Listed here are 8 films with (100) faces that contain phosphorus together with their net spin moment per atom, mean nearest-neighbour distance and work function, as calculated in the unnamed code at the PBEsol level.

```
crystal         crystal structure                     film  net moment per atom (μB)  mean nearest-neighbour distance (Å)  work function (eV)
Mn2PtRuP2(100)             Pmn2_1                    5.4 Å                     1.124                                2.330               4.711
Mn4AsP3(100)                    –  10 Å, As at the surface                     0.885                                2.279               4.707
Mn4BP3(100)                     –   10 Å, B at the surface                     0.754                                2.170               4.984
MnP(100)                        –   10 Å, P at the surface                     0.752                                2.252               4.902
NaMnP(100)                 P4/nmm                    9.3 Å                     0.614                                2.469               3.237
FeP(100)                     Pnma                    5.1 Å                     0.601                                2.216               5.100
CaFe2P2(100)               I4/mmm                    5.7 Å                     0.184                                2.318               4.070
CaCo2P2(100)               I4/mmm                    7.6 Å                     0.000                                2.262               4.154
```

As a rule, though not always, a larger work function comes with a smaller mean nearest-neighbour distance. The tendency does not hold for Mn2PtRuP2(100) and CaCo2P2(100). Although Mn2PtRuP2(100) has a larger work function (4.711 eV, against 4.154 eV for CaCo2P2(100)), its mean nearest-neighbour distance of 2.330 Å is larger than the 2.262 Å of CaCo2P2(100). The largest mean nearest-neighbour distance here belongs to NaMnP(100) (2.469 Å), and the smallest to Mn4BP3(100) (2.170 Å).